**Table of density and formation energy: crystals of two elements**

Each row gives the calculated density and formation energy of one of 9 crystals of two elements (PBE+D4, the unnamed code).

```
crystal,structure,density (g/cm³),formation energy (eV/atom)
PbSe,Cmcm,8.47,-0.52
CoGe,C2/m,8.44,-0.27
NiGe,Pnma,8.16,-0.37
CdSe,rock salt,7.02,-0.51
TiCo,CsCl type,6.83,-0.38
BeI2,Ibam,4.38,-0.56
TiSi2,Cmcm,4.15,-0.67
MgSe,zinc blende,3.28,-1.26
KCl,zinc blende,1.44,-1.96
```

At the extremes of density stand PbSe with 8.47 g/cm³ and KCl with 1.44 g/cm³. Where the formation energy is higher, the density tends to be higher too. Compare NiGe and PbSe: the formation energy is −0.37 eV/atom against −0.52 eV/atom, so higher for NiGe, but the density of NiGe, 8.16 g/cm³, is lower than the 8.47 g/cm³ of PbSe.